Calculated values of the volume per atom, maximum zone-centre phonon frequency without LO shift and formation energy are presented for 13 crystals of space group Cmmm that contain oxygen. The calculations were carried out with MACE at the MACE-MPA-0 level.

| crystal | volume per atom (Å³) | max. phonon at Γ, no LO shift (cm⁻¹) | formation energy (eV/atom) |
|---|---|---|---|
| Ba2CaHf3O9 | 14.5 | 791 | -3.4836 |
| Ba2CaSn3O9 | 14.2 | 720 | -2.2944 |
| Zr2HfPb3O9 | 14.8 | 777 | -2.5947 |
| TaSO | 15.5 | 569 | -1.7899 |
| Ba2SrPb3O9 | 16.2 | 630 | -1.8099 |
| PtRuO4 | 11.1 | 581 | -0.8886 |
| Sr3ZnO4 | 16.1 | 469 | -2.3813 |
| Mg3SnO4 | 11.5 | 541 | -2.1704 |
| Ba2CaZr3O9 | 15.1 | 782 | -3.3261 |
| Hf2Sn3O10 | 12.6 | 730 | -2.5522 |
| SrCaZr2O6 | 14.1 | 730 | -3.3550 |
| HfTiO4 | 11.7 | 758 | -3.4177 |
| Ba2SrTi2SnO9 | 13.3 | 738 | -2.9308 |

Of the crystals considered, PtRuO4 has the highest formation energy, at -0.8886 eV/atom, whereas Ba2CaHf3O9 has the lowest, at -3.4836 eV/atom. On the whole, the data show an inverse tendency, with a lower formation energy mostly found alongside a higher maximum zone-centre phonon frequency without LO shift. Comparing Zr2HfPb3O9 with SrCaZr2O6 illustrates a departure from the trend. With a maximum zone-centre phonon frequency without LO shift of 777 cm⁻¹ against 730 cm⁻¹, Zr2HfPb3O9 might be expected to follow the pattern, yet its formation energy of -2.5947 eV/atom is higher than the -3.3550 eV/atom found for SrCaZr2O6. Another deviation concerns Ba2SrPb3O9 and Sr3ZnO4. Although the maximum zone-centre phonon frequency without LO shift of Ba2SrPb3O9 is higher (630 cm⁻¹ versus 469 cm⁻¹), its formation energy is higher (-1.8099 eV/atom versus -2.3813 eV/atom). Averaged over the 4 crystals that contain calcium, the formation energy is -3.1148 eV/atom. For the other crystals the mean is -2.2817 eV/atom.

The synthesisability of all these crystals cannot be assessed from such calculations, and certain of them are known only as hypothetical structures.